For 10 crystals that contain gallium, the table gives the minimum direct gaps as calculated with vdW-DF-C09 in SIESTA. Before these calculations, the structures had been relaxed with another method, PBEsol. Unlike the other columns, the mean atomic mass is not calculated but taken from the formula.

| crystal | minimum direct gap (eV) | mean atomic mass (u) |
|---|---|---|
| TaGaPb2N4 (P4mm) | 0.8 | 90 |
| Al5GaSb6 (P31m) | 0.9 | 78 |
| Ga3AsP2 (I-4m2) | 1.4 | 58 |
| Al5GaAs6 (P31m) | 1.6 | 55 |
| GaInN2 (I-42d) | 0.5 | 53 |
| Al2Ga4SbP5 (Cm) | 0.7 | 51 |
| AlGa5N6 (P31m) | 2.3 | 38 |
| Al5GaP6 (P31m) | 2.1 | 33 |
| Al5GaN6 (P31m) | 3.9 | 24 |
| Al7GaN8 (P4/mmm) | 3.3 | 23 |

For the minimum direct gap, the extremes are Al5GaN6 at 3.9 eV and GaInN2 at 0.5 eV. In most cases, a crystal with a larger minimum direct gap has a lower mean atomic mass. Compare Al5GaSb6 with GaInN2. The minimum direct gap of Al5GaSb6 is larger (0.9 eV against 0.5 eV), while its mean atomic mass is higher (78 u against 53 u). Likewise, Ga3AsP2 does not fit the pattern when set beside Al2Ga4SbP5. Its minimum direct gap is larger (1.4 eV against 0.7 eV), yet the mean atomic mass of Ga3AsP2 is higher than that of Al2Ga4SbP5, 58 u against 51 u. The series Al5GaN6 3.9 eV, Al5GaP6 2.1 eV, Al5GaAs6 1.6 eV, Al5GaSb6 0.9 eV replaces one element by the next in its group, and each step lowers the minimum direct gap. The 7 crystals that contain aluminium have a mean minimum direct gap of 2.1 eV. For the others, the mean is 0.9 eV.